For 14 crystals of space group C2 that contain arsenic, the mean nearest-neighbour distance and density were calculated at the MACE-MPA-0+D3(BJ) level in MACE 0.3.16. The results are tabulated below. The mean atomic mass listed was obtained from the formula of each crystal.

| crystal | mean nearest-neighbour distance (Å) | density (g/cm³) | mean atomic mass (u) |
|---|---|---|---|
| Hg2GeSnAs2P2 | 2.441 | 6.66 | 100.5 |
| Ga2In8As8PN | 2.484 | 5.52 | 85.1 |
| AlIn3Sb2As2 | 2.582 | 5.31 | 95.6 |
| Zn2Sn2As3P | 2.445 | 5.28 | 78.0 |
| AlGa5Sb4As2 | 2.529 | 5.27 | 84.4 |
| AlIn3B2As4P2 | 2.318 | 4.86 | 62.9 |
| Zn2Sn2AsP3 | 2.420 | 4.80 | 67.0 |
| Al5Ga2As7 | 2.453 | 4.15 | 57.1 |
| Al3InB2As4P2 | 2.270 | 4.07 | 48.3 |
| Ga3AsP2O12 | 1.641 | 3.71 | 29.9 |
| As4S3O3 | 1.974 | 3.58 | 44.4 |
| TiZnAs2S8 | 2.219 | 3.30 | 43.3 |
| Al3As2PO12 | 1.666 | 3.07 | 25.2 |
| Al3AsP2O12 | 1.619 | 2.84 | 22.8 |

Crystals with a larger mean nearest-neighbour distance generally had a higher mean atomic mass as well. The trend did not hold for AlGa5Sb4As2 compared with Hg2GeSnAs2P2. Although AlGa5Sb4As2 had the larger mean nearest-neighbour distance (2.529 Å versus 2.441 Å), its mean atomic mass (84.4 u) was lower than that of Hg2GeSnAs2P2 (100.5 u). Comparing Al5Ga2As7 with Zn2Sn2AsP3 gave one more exception. For Al5Ga2As7, the mean nearest-neighbour distance was larger (2.453 Å as opposed to 2.420 Å), whereas the mean atomic mass was lower (57.1 u as opposed to 67.0 u). Hg2GeSnAs2P2 and Zn2Sn2AsP3 had nearly the same mean nearest-neighbour distance (2.441 Å and 2.420 Å) but clearly different mean atomic mass: 100.5 u against 67.0 u.